Crystals that contain cadmium: longitudinal speed of sound, minimum optical phonon frequency, mean nearest-neighbour distance and Young's modulus

For 16 crystals that contain cadmium, we calculated the longitudinal speed of sound, minimum optical phonon frequency, mean nearest-neighbour distance and Young's modulus with PET-MAD-S 1.6, using UPET 0.3.1, and collect the results here.

| crystal | longitudinal speed of sound (km/s) | min. optical phonon at Γ (cm⁻¹) | mean nearest-neighbour distance (Å) | Young's modulus (GPa) |
|---|---|---|---|---|
| Sc3CdC (Pm-3m) | 6.46 | 142.4 | 2.451 | 179 |
| Y3AlCdS7 (P6_3) | 5.03 | 56.5 | 2.504 | 86 |
| CdSiAs2 (I-42d) | 4.66 | 55.3 | 2.438 | 87 |
| CdIrSi3 (I4mm) | 4.64 | 106.2 | 2.509 | 100 |
| CaCdPF (P4/nmm) | 4.48 | 53.9 | 2.526 | 59 |
| Ba3CdF8 (Pm-3m) | 4.28 | −77.1 | 2.492 | 58 |
| Cd2Si2Sb3P (C2) | 4.19 | 43.3 | 2.473 | 68 |
| CsCdF3 (cubic perovskite) | 4.17 | 82.1 | 2.422 | 70 |
| Cd5TeS4 (R3m) | 3.87 | 25.1 | 2.566 | 42 |
| Hf4CdPt (C2/m) | 3.58 | 14.2 | 2.918 | 118 |
| Cs2CdPbCl6 (Fm-3m) | 3.31 | −48.4 | 2.890 | 31 |
| ZnCd3Te4 (Pm) | 3.21 | 25.0 | 2.744 | 38 |
| Cd5HgTe4Se2 (P3m1) | 3.02 | 10.7 | 2.750 | 29 |
| Na6ZnCd2 (C2/m) | 2.97 | 36.0 | 2.992 | 18 |
| Cs2CdPbBr6 (Fm-3m) | 2.84 | −35.2 | 3.042 | 27 |
| Cs2CdAu4S4 (Ibam) | 2.43 | 16.6 | 2.572 | 25 |

In this set, the Young's modulus is highest for Sc3CdC (179 GPa) and lowest for Na6ZnCd2 (18 GPa). As the Young's modulus rises, the longitudinal speed of sound mostly rises too, though not in every case. Hf4CdPt runs against this trend: its Young's modulus is higher than that of CaCdPF (118 GPa against 59 GPa), yet its longitudinal speed of sound, at 3.58 km/s, is lower than the 4.48 km/s of CaCdPF.

Any negative frequency in this table is an imaginary one, and it shows that the crystal is not stable in this form.